**Outward shift of the neighbours, defect formation energy and maximum shift of a host atom for a set of point defects in crystals that contain cadmium**

Listed below are the outward shift of the neighbours, defect formation energy and maximum shift of a host atom of 14 point defects in crystals that contain cadmium. None of the values is taken from experiment: each was calculated with r2SCAN, with the unnamed plane-wave code used for the runs.

```
crystal,crystal structure,defect,mean outward shift of neighbours (Å),defect formation energy (eV),max. shift of a host atom (Å)
Cd3Hg2S5,R3m,"S-on-Hg antisite (site 1 of 2), cell of 30 atoms",-0.03,2.305,0.6
MgCd3Se4,R-3m,"Se vacancy (next to 6 Cd), cell of 31 atoms",0.08,2.716,0.1
Mg2ZnCdO4,Cm,"Cd-on-Zn antisite (site 2 of 2), cell of 32 atoms",0.09,0.823,0.1
MgZn3Cd2O6,Cm,"Cd vacancy (site 1 of 2), cell of 35 atoms",0.05,5.314,0.2
Cd3Te2Se,C2,"Te-on-Cd antisite (next to 2 Se and 2 Te), cell of 24 atoms",0.26,2.105,1.0
Zn2CdO3,P6_3mc,"Zn vacancy (site 1 of 2), cell of 47 atoms",0.19,5.917,0.2
ZnCdSn2As4,I-4,"Sn-on-As antisite, cell of 40 atoms",0.13,1.323,0.2
In2CdSiAs4,I-42m,"In-on-Si antisite, cell of 32 atoms",0.22,0.489,0.2
MgZnCd2TeS3,Pm,"Cd vacancy (next to 3 S and 1 Te), cell of 31 atoms",-0.13,3.756,0.2
Zn3CdO4,P3m1,"O vacancy (site 3 of 4), cell of 31 atoms",-0.14,2.131,0.3
Cd2SnS3,P-3m1,"Cd-on-Sn antisite, cell of 24 atoms",-0.08,-0.695,0.1
CdCu2GeSe4,I-42m,"Ge vacancy, cell of 31 atoms",-0.14,2.728,0.2
Mg2Zn3CdO6,P3m1,"O vacancy (site 2 of 6), cell of 47 atoms",-0.02,4.471,0.2
Zn3CdHg3Te7,R3m,"Hg-on-Zn antisite (site 1 of 3), cell of 42 atoms",0.15,0.629,0.2
```

If the crystals that contain sulfur are taken separately, 3 in number, their mean outward shift of the neighbours is found to be -0.08 Å, compared with 0.08 Å for the remainder. No clear relation between the outward shift of the neighbours and the defect formation energy can be seen in this table. Neutral defects are considered, and the energies are referred to the pure elements as the source and sink of atoms.